For 9 point defects in crystals that contain nitrogen, the table gives the maximum atomic spin moment and maximum gap near the Fermi level. The calculations used PBE as implemented in Quantum ESPRESSO. The structures used here had been relaxed with r2SCAN.

| crystal | crystal structure | defect | max. spin moment of an atom (μB) | max. gap near the Fermi level (eV) |
|---|---|---|---|---|
| Si2N2O | Cmc2_1 | B-doped, cell of 30 atoms | 0.195 | 5.0 |
| ScAlN2 | P3m1 | Se-doped, cell of 36 atoms | 0.075 | 2.7 |
| Si5GeN8 | Pm | 12.5% C | 0.377 | 2.4 |
| Si3N4 | I-43d | Bi-doped, cell of 28 atoms | 0.134 | 1.7 |
| Si2GeN4 | Pm | Sb-doped, cell of 28 atoms | 0.186 | 1.7 |
| Zr3N4 | I-43d | Zr vacancy, cell of 27 atoms | 0.442 | 1.6 |
| YSc3Al2N6 | Cm | 16.7% C | 0.399 | 1.4 |
| Si3Ge3N8 | P-6 | N-on-Ge antisite, cell of 28 atoms | 0.278 | 0.3 |
| MgSnN2 | R3m | C-doped, cell of 28 atoms | 0.471 | 0.2 |

Of all entries, B-doped Si2N2O has the largest maximum gap near the Fermi level (5.0 eV). C-doped MgSnN2 has the smallest (0.2 eV). Crystals with a larger maximum atomic spin moment mostly have a smaller maximum gap near the Fermi level. The tendency does not hold for B-doped Si2N2O and Bi-doped Si3N4. Although the maximum atomic spin moment of B-doped Si2N2O is larger (0.195 μB against 0.134 μB), its maximum gap near the Fermi level is larger (5.0 eV against 1.7 eV).